**Films with (101) faces: density of states near the Fermi level and work function**

For 19 films with (101) faces, the density of states near the Fermi level and work function were calculated with r2SCAN. The calculations were done in VASP 6.6.1. The table shows the results. The atomic positions and cells were relaxed with PBE beforehand.

```
crystal	crystal structure	film	DOS within 0.2 eV of the Fermi level (states/eV per atom)	work function (eV)
NiRuSi4(101)	P4/mmm	12.8 Å	0.3	5.1
LaCuSbO(101)	P4/nmm	7.6 Å	0.3	2.5
Ca3Cu2Cl2O4(101)	I4/mmm	7.6 Å	0.4	5.4
YCo2B2(101)	I4/mmm	10.0 Å	0.4	4.8
PdPb2(101)	I4/mcm	4.5 Å	0.5	4.1
MoGe2(101)	I4/mmm	12.4 Å	0.5	5.0
SrCo2As2(101)	I4/mmm	7.4 Å	0.5	4.0
TiSb2(101)	I4/mcm	8.8 Å	0.6	4.2
RhPb2(101)	I4/mcm	11.2 Å	0.6	4.0
LaRu2P2(101)	I4/mmm	11.4 Å	0.6	4.6
CuO(101)	P4_2/mmc	7.7 Å	0.7	5.5
BaRu2As2(101)	I4/mmm	7.9 Å	0.8	4.2
LaCo2Ge2(101)	I4/mmm	11.4 Å	0.8	4.5
La2InNi2(101)	P4/mbm	5.2 Å	0.9	2.6
PtW(101)	P4/mmm	11.4 Å	0.9	5.3
Ta2Co(101)	I4/mcm	9.7 Å	1.0	4.3
Zr2Ni(101)	I4/mcm	10.2 Å	1.1	3.5
Ta2Ni(101)	I4/mcm	5.8 Å	1.1	4.2
Sc2Co(101)	I4/mcm	10.5 Å	1.1	3.5
```

In this table, the density of states near the Fermi level and the work function are not clearly related.